The table below lists the density, minimum optical phonon frequency, mean nearest-neighbour distance and lattice parameter c of 6 crystals of space group R-3m, all calculated at the PBE level with ABINIT.

| crystal | density (g/cm³) | min. optical phonon at Γ (cm⁻¹) | mean nearest-neighbour distance (Å) | c (Å) |
|---|---|---|---|---|
| AlAuO2 | 9.268 | 118.6 | 1.9885 | 18.5062 |
| ScInN2 | 6.352 | 124.1 | 2.2868 | 15.7604 |
| BaMgS2 | 3.743 | 101.6 | 2.8450 | 20.3295 |
| KYS2 | 3.045 | 99.3 | 2.8814 | 22.0840 |
| Al4C3 | 2.926 | 168.5 | 1.9761 | 25.1307 |
| Li2BrCl | 2.818 | 79.8 | 2.6475 | 18.4856 |

The minimum optical phonon frequency ranges from 79.8 cm⁻¹ for Li2BrCl to 168.5 cm⁻¹ for Al4C3. In most cases, the crystal with the higher minimum optical phonon frequency of a given pair is the one with the smaller mean nearest-neighbour distance. Compare ScInN2 with AlAuO2. With 124.1 cm⁻¹ against 118.6 cm⁻¹, ScInN2 has a higher minimum optical phonon frequency, yet its mean nearest-neighbour distance of 2.2868 Å is larger than the 1.9885 Å of AlAuO2.